## Crystals that contain caesium and their volume per atom, density and band gap

This table covers 17 crystals that contain caesium. Their volume per atom, density and band gap were calculated with r2SCAN using VASP 6.6.1. Being fixed by the formula, the mean atomic mass is listed for reference and was not calculated.

| crystal | structure | volume per atom (Å³) | density (g/cm³) | mean atomic mass (u) | band gap (eV) |
|---|---|---|---|---|---|
| CsHg4As3 | P4/mmm | 28.500 | 8.4 | 145.0 | 0.0 |
| CsPbI2Br | Pmmm | 46.010 | 4.9 | 134.8 | 2.7 |
| CsCdI2Br | P4/mmm | 39.835 | 4.8 | 115.8 | 0.4 |
| Cs5Cd2As3 | I4/mmm | 36.460 | 5.1 | 111.4 | 0.0 |
| CsCu2I3 | Cmcm | 36.528 | 4.9 | 106.8 | 2.6 |
| Cs6Br4O | R-3c | 43.625 | 3.9 | 103.0 | 2.3 |
| Cs2PtI3F3 | Fmm2 | 34.017 | 4.9 | 99.8 | 0.7 |
| CsGeIBr2 | Amm2 | 38.989 | 4.2 | 98.4 | 1.0 |
| Cs2PtSn2S4 | Fmmm | 33.272 | 4.6 | 91.8 | 0.0 |
| Cs3RbO2 | R-3m | 33.475 | 4.3 | 86.0 | 1.1 |
| Cs2AuPCl6 | P4/mmm | 27.586 | 4.3 | 70.6 | 0.0 |
| CsK3 | Fm-3m | 86.200 | 1.2 | 62.6 | 0.0 |
| Cs2InAgClF5 | I4mm | 20.641 | 5.0 | 61.9 | 2.5 |
| CsK2P | Heusler | 33.569 | 3.0 | 60.5 | 1.8 |
| CsIn2MoF6 | Fm-3m | 21.832 | 4.4 | 57.2 | 0.3 |
| CsBrO3 | R3m | 20.070 | 4.3 | 52.2 | 4.5 |
| CsLiNb2O6 | P4/mmm | 13.075 | 5.4 | 42.2 | 1.8 |

CsK3 and Cs2InAgClF5 have nearly the same mean atomic mass, 62.6 u and 61.9 u, but clearly different band gaps, 0.0 eV and 2.5 eV. Sorting the table by mean atomic mass does not bring the band gaps into any clear order. Split by whether they contain oxygen, the crystals give mean band gaps of 2.4 eV for the 4 that do and 0.9 eV for the others.